# Crystals that contain tellurium: band gaps

For 10 crystals that contain tellurium, the table gives the band gaps calculated with PBE+D3 in Quantum ESPRESSO 7.5. Structures used here come from an earlier relaxation with PBE+D3(BJ). Mean atomic masses in the table follow from the formulas and are not results of the calculations.

```
crystal,structure,mean atomic mass (u),band gap (eV)
Bi3SbTe6,Pm,151,0.21
LiInBi7SbTe14,Pm,146,0.00
InTlTe3,R3m,140,0.00
LiInBi4Sb4Te14,P2/m,135,0.00
InSbTe3,R3m,124,0.00
InBiTeSe2,R3m,122,0.33
InSbTe2Se,R3m,114,0.00
In6Te2Se3S,Cm,101,0.28
Te2S,C2,96,0.50
TeS2,C2,64,0.94
```

Of the crystals in the table, 3 contain sulfur. Their mean band gap is 0.57 eV, while the remaining ones average 0.08 eV. As a rule, a higher mean atomic mass goes with a smaller band gap in this table, though not in every case. Bi3SbTe6 and LiInBi4Sb4Te14 go against this tendency. The mean atomic mass of Bi3SbTe6 is higher (151 u against 135 u), but its band gap is larger (0.21 eV against 0.00 eV). As is usual for PBE+D3, the band gaps here are likely smaller than measured ones.